Table of degree of spin polarisation near the Fermi level and net spin moment per atom for crystals that contain iron

For 12 crystals that contain iron we computed the degree of spin polarisation near the Fermi level and net spin moment per atom at the r2SCAN+rVV10 level in VASP. The results are given in the following table. We took structures that had already been relaxed with r2SCAN. The mean atomic mass needs no calculation of this kind, since the formula fixes it.

\begin{tabular}{lrrrr}
\hline
crystal & structure & mean atomic mass (u) & degree of spin polarisation (\%) & net moment per atom (μB) \\
\hline
FeRuBi2O6 & C2/m & 67.09 & 86.94 & 0.60 \\
FeNi2Pd & R3m & 69.91 & 70.42 & 1.21 \\
FeCo2Pd & I4/mmm & 70.03 & 63.82 & 1.77 \\
MnFeCo3Ni3 & P-4m2 & 57.96 & 47.17 & 1.75 \\
Fe3CoB4 & Pm & 33.71 & 28.36 & 0.67 \\
FePdTe2 & P-3m1 & 104.37 & 22.29 & 0.74 \\
MnFePt6 & P4/mmm & 160.16 & 6.83 & 1.18 \\
Mn5FeSn2 & Amm2 & 70.99 & 30.99 & 2.65 \\
InFe6Si & R-3m & 59.75 & 42.05 & 1.87 \\
Mn5FeGe2 & Amm2 & 59.47 & 26.36 & 2.55 \\
FeCo3Ni & R3m & 58.27 & 67.22 & 1.80 \\
Fe3Pt & Cu3Au type & 90.65 & 79.62 & 2.32 \\
\hline
\end{tabular}

We see no clear link between the mean atomic mass and the net spin moment per atom for these crystals.